Crystals that contain cobalt: net spin moment per atom and density of states near the Fermi level

The table below lists the net spin moment per atom and density of states near the Fermi level of 9 crystals that contain cobalt, calculated with LDA in CP2K 2026.2.

```
crystal             net moment per atom (μB)  DOS within 0.2 eV of the Fermi level (states/eV per atom)
Fe3CoB2 (Fmm2)                           1.0                                                        0.7
Co3Ge2S2 (R-3m)                          0.1                                                        0.6
Fe2Co (Cmmm)                             2.3                                                        0.4
ZnCo3C (Pm-3m)                           0.2                                                        0.8
ZnCo3NiCu3 (P-6m2)                       0.6                                                        0.8
MgCo3C (Pm-3m)                           0.2                                                        0.8
CoPO3 (P4mm)                             0.0                                                        0.5
AlCo (R-3m)                              0.3                                                        0.9
Fe2Co3Ni3 (P-4m2)                        1.5                                                        0.7
```

In this table, the density of states near the Fermi level and the net spin moment per atom showed no clear relation to each other. The net spin moment per atom ranged from 0.0 μB for CoPO3 to 2.3 μB for Fe2Co. We split the table into the 3 crystals that contain iron and the rest. Their mean net spin moments per atom were 1.6 μB and 0.2 μB.